The shear modulus, maximum zone-centre phonon frequency without LO shift and volume per atom of crystals of space group P2_1/m that contain phosphorus, as calculated

Below are the shear modulus, maximum zone-centre phonon frequency without LO shift and volume per atom of 7 crystals of space group P2_1/m that contain phosphorus, all calculated with PET-OMat-S in UPET.

| crystal | shear modulus (GPa) | max. phonon at Γ, no LO shift (cm⁻¹) | volume per atom (Å³) |
|---|---|---|---|
| Ag3PbP7 | 24 | 447 | 22.00 |
| Ag3SiP7 | 34 | 459 | 19.11 |
| Ge3P2N2 | 44 | 808 | 17.28 |
| ZrHfNiP | 88 | 348 | 16.46 |
| Si3P2N2 | 63 | 972 | 14.89 |
| MnRuP2 | 108 | 426 | 12.48 |
| Mn2CoNiP2 | 89 | 431 | 11.34 |

Of all the crystals here, Ag3PbP7 has the largest volume per atom (22.00 Å³) and Mn2CoNiP2 the smallest (11.34 Å³). On the whole, the volume per atom falls as the shear modulus rises in this table. ZrHfNiP doesn't follow this. Its shear modulus is higher than that of Si3P2N2 (88 GPa against 63 GPa), yet its volume per atom, 16.46 Å³, is larger than the 14.89 Å³ of Si3P2N2. Although ZrHfNiP and Mn2CoNiP2 are nearly matched in shear modulus (88 GPa and 89 GPa), their volume per atom is quite different, 16.46 Å³ for ZrHfNiP and 11.34 Å³ for Mn2CoNiP2.